The table below lists the band gap and formation energy of 9 crystals that contain zinc, all calculated with MS-B86bl in VASP 6.6.1.

```
crystal       structure  band gap (eV)  formation energy (eV/atom)
ZnCd2C3N6          C2/m           2.48                      0.2030
Zn2CdC3N6          C2/m           2.43                      0.1842
MgZn2O3            P3m1           1.39                     -1.6985
Zn3Te2Se           Imm2           1.25                     -0.4870
ZnHgSeS            P3m1           0.44                     -0.3599
Zn2Sn      antifluorite           0.00                      0.1441
ZrZnNi4           F-43m           0.00                     -0.4204
Zn2Si      antifluorite           0.00                      0.1868
Zn2Ge      antifluorite           0.00                      0.0934
```

ZnCd2C3N6 has the highest formation energy here, 0.2030 eV/atom, while MgZn2O3 has the lowest formation energy, -1.6985 eV/atom. In this table the band gap and the formation energy are not related in any clear way. The series Zn2Si 0.1868 eV/atom, Zn2Ge 0.0934 eV/atom, Zn2Sn 0.1441 eV/atom swaps one element for the next one down its group, and the formation energy goes up at some steps and down at others.